Density of states near the Fermi level, volume per atom and formation energy calculated for crystals of space group P3m1

We calculated the density of states near the Fermi level, volume per atom and formation energy of 9 crystals of space group P3m1 with r2SCAN, using the unnamed plane-wave code, and collect the results in the table below.

```
crystal   DOS within 0.2 eV of the Fermi level (states/eV per atom)  volume per atom (Å³)  formation energy (eV/atom)
Ga3BP2N2                                                       0.07                  14.2                      0.1171
Ti2VCN2                                                        0.44                   9.3                     −1.4577
Ta3WC2                                                         0.29                  13.4                     −0.5645
ZrTiVN3                                                        0.49                  10.0                     −1.6190
AuPdSiSb                                                       0.38                  19.6                     −0.0880
NbWSi2C4                                                       0.32                  11.8                      0.0454
Ge3Sn2C                                                        0.09                  22.4                      0.4117
InAuPdSb                                                       0.33                  21.4                     −0.3546
TiMoC                                                          0.45                  12.5                     −0.5582
```

For the majority of entries, a crystal whose formation energy is higher than that of another has a lower density of states near the Fermi level. For AuPdSiSb and Ta3WC2 the trend is reversed: AuPdSiSb has the higher formation energy of the two (−0.0880 eV/atom against −0.5645 eV/atom), while its density of states near the Fermi level is higher (0.38 states/eV per atom against 0.29 states/eV per atom). Of all entries, the formation energy is highest for Ge3Sn2C, at 0.4117 eV/atom, and lowest for ZrTiVN3, at −1.6190 eV/atom.